**Arsenic-doped crystals: distance to the site's neighbours and change in volume per atom**

The distance to the site's neighbours and change in volume per atom of 8 arsenic-doped crystals fill the table below. None of these numbers is measured. The unnamed code computes them all with r2SCAN+D3(BJ)-ATM.

| crystal | crystal structure | defect | mean distance to neighbours (Å) | change in volume (%) |
|---|---|---|---|---|
| CuBC4N4 | P-43m | As-doped, cell of 40 atoms | 1.64 | 3.53 |
| Cu2O | Pn-3m | As-doped, cell of 24 atoms | 2.11 | 1.76 |
| NbSiC2 | P6_3mc | As-doped, cell of 32 atoms | 2.43 | 2.98 |
| MoSeS | R3m | As-doped, −3% biaxial strain in the (0001) plane, cell of 36 atoms | 2.52 | -0.68 |
| ZrTiSe2S2 | P3m1 | As-doped, cell of 24 atoms | 2.54 | -0.71 |
| Cd3SeS2 | P3m1 | As-doped, cell of 24 atoms | 2.60 | 0.93 |
| In2GeTe | I-42d | As-doped, cell of 32 atoms | 2.67 | 0.78 |
| Ca3SnO | Pm-3m | As-doped, cell of 40 atoms | 3.37 | -1.18 |

The change in volume per atom ranges from -1.18 % for As-doped Ca3SnO up to 3.53 % for As-doped CuBC4N4. Sort the crystals by change in volume per atom, and their distances to the site's neighbours mostly run the other way. With a change in volume per atom of 0.93 %, As-doped Cd3SeS2 outranks As-doped MoSeS at -0.68 %. Its distance to the site's neighbours, however, comes out larger: 2.60 Å for As-doped Cd3SeS2 against 2.52 Å for As-doped MoSeS. The 3 crystals that contain sulfur have a mean change in volume per atom of -0.15 %, while the others average 1.57 %.